## Calculated band gap and mean nearest-neighbour distance of crystals that contain sodium

The 15 crystals that contain sodium considered here were each calculated with PBE, using the unnamed plane-wave code, and their band gap and mean nearest-neighbour distance are collected in the table.

| crystal | band gap (eV) | mean nearest-neighbour distance (Å) |
|---|---|---|
| Na3LiI4 (R-3m) | 3.671 | 3.1836 |
| NaLuO2 (R-3m) | 3.589 | 2.3232 |
| Na3SbSe3S (R3m) | 1.111 | 2.6181 |
| K2NaGaAs2 (Ibam) | 0.799 | 2.8963 |
| Na4MgTe2Cl2 (I4/mmm) | 0.727 | 2.7964 |
| NaAgO (P-42m) | 0.691 | 2.1084 |
| Na3LiFe4S8 (P1) | 0.566 | 2.3296 |
| Na4MgTe2Br2 (I4/mmm) | 0.518 | 2.8737 |
| NaSc3HgSb4 (P-43m) | 0.342 | 2.9128 |
| NaCa2Sb3O10 (P4/mmm) | 0.000 | 2.0869 |
| NaAl2CuO4 (P-6m2) | 0.000 | 1.9367 |
| Na8Mg3InPb4 (P-6m2) | 0.000 | 3.1877 |
| NaEuInHg (P4/nmm) | 0.000 | 3.3058 |
| NaWH3O (P-1) | 0.000 | 1.9071 |
| Na8MgIn3Pb4 (P-6m2) | 0.000 | 3.2121 |

With mean nearest-neighbour distance values of 2.3232 Å and 2.3296 Å, NaLuO2 and Na3LiFe4S8 are almost indistinguishable in this respect, whereas their band gap values, 3.589 eV and 0.566 eV, are clearly distinct. For the crystals listed, mean nearest-neighbour distance and band gap appear to be unrelated, at least in any clear way.